**Calculated mean nearest-neighbour distance and density of crystals that contain tantalum**

Below are mean nearest-neighbour distance and density of 19 crystals that contain tantalum, calculated with PET-OMAD-S using UPET. Mean atomic masses come straight from the formulas, not from the calculations.

\begin{tabular}{lrrrr}
\hline
crystal & structure & mean atomic mass (u) & mean nearest-neighbour distance (Å) & density (g/cm³) \\
\hline
Ba2TiTaO6 & Fm-3m & 60 & 2.182 & 7.600 \\
TaAl & P3m1 & 104 & 2.829 & 10.184 \\
HfTa3Si4 & Pmmm & 104 & 2.592 & 10.929 \\
ZrTaNb4N6 & P3m1 & 61 & 2.179 & 9.413 \\
TaW3Si3Ge & Pmm2 & 111 & 2.617 & 12.350 \\
TaC & WC type & 96 & 2.256 & 14.155 \\
Ta3Mo3C5N & P2 & 75 & 2.190 & 11.792 \\
LaTaO4 & C2/c & 64 & 1.989 & 7.635 \\
LiTa2AgS6 & Cmmm & 67 & 2.469 & 5.645 \\
Ta3Nb3C4N2 & Pm & 75 & 2.110 & 10.575 \\
TaAlGe2O6 & Fm-3m & 45 & 2.044 & 6.653 \\
ZrTaC2 & P-3m1 & 74 & 2.260 & 10.465 \\
Cs2TaAgS4 & Fddd & 85 & 2.624 & 4.507 \\
TaWC2 & Imma & 97 & 2.192 & 15.227 \\
TaNbAl6 & P4/mmm & 54 & 2.706 & 5.792 \\
Ta5In3 & Im-3m & 156 & 2.885 & 14.028 \\
TiTaNbN3 & P3m1 & 61 & 2.141 & 9.963 \\
TaAlCu & Amm2 & 90 & 2.538 & 10.581 \\
TaWSi2Ge2 & Cm & 94 & 2.643 & 10.709 \\
\hline
\end{tabular}

On the whole, mean atomic mass follows density: where the density is higher, the mean atomic mass tends to be higher. Compare TiTaNbN3 with Cs2TaAgS4. TiTaNbN3 has the higher density, 9.963 g/cm³ against 4.507 g/cm³, and still its mean atomic mass of 61 u is lower than the 85 u of Cs2TaAgS4.

More space per atom accounts for the difference. With 31.450 Å³ per atom against 10.104 Å³ for TiTaNbN3, Cs2TaAgS4 ends up less dense, although its atoms are heavier. Of all entries, TaWC2 has the highest density (15.227 g/cm³) and Cs2TaAgS4 the lowest (4.507 g/cm³). Such calculations leave open whether all of these crystals can be made, since some exist only on paper.